# Results for crystals of space group I-4, mean nearest-neighbour distance and band gap

I calculated the mean nearest-neighbour distance and band gap of 14 crystals of space group I-4 with r2SCAN in VASP. The results are in the table. The mean atomic masses are taken from the formulas and were not calculated.

| crystal | mean nearest-neighbour distance (Å) | band gap (eV) | mean atomic mass (u) |
|---|---|---|---|
| Pb9C | 2.74 | 0.000 | 188 |
| Al2HgTe4 | 2.67 | 1.528 | 109 |
| Al2CuAuTe4 | 2.62 | 1.246 | 103 |
| Sc2CdTe4 | 2.81 | 1.736 | 102 |
| BeCdSnPbAs4 | 2.42 | 0.000 | 93 |
| Cd2GeSnAs4 | 2.52 | 0.000 | 89 |
| HfZnCu2Se4 | 2.44 | 1.294 | 86 |
| GeSnSe4 | 2.40 | 1.842 | 85 |
| Al2CuAuSe4 | 2.43 | 1.061 | 79 |
| BeCuSn2As4 | 2.38 | 0.000 | 76 |
| ZnCdSi2As4 | 2.41 | 1.296 | 67 |
| Al2CuAuS4 | 2.30 | 1.720 | 55 |
| InCu2BS4 | 2.11 | 1.585 | 48 |
| BAsO4 | 1.51 | 5.362 | 25 |

The mean nearest-neighbour distance ranges from 1.51 Å for BAsO4 to 2.81 Å for Sc2CdTe4. There is a tendency for the mean atomic mass to be higher in crystals whose mean nearest-neighbour distance is larger.

An exception is Sc2CdTe4: its mean nearest-neighbour distance is larger than that of Al2HgTe4 (2.81 Å against 2.67 Å), yet its mean atomic mass is lower (102 u against 109 u). With one element replaced by the next down its group, the mean nearest-neighbour distance rises throughout: Al2CuAuS4 2.30 Å, Al2CuAuSe4 2.43 Å, Al2CuAuTe4 2.62 Å.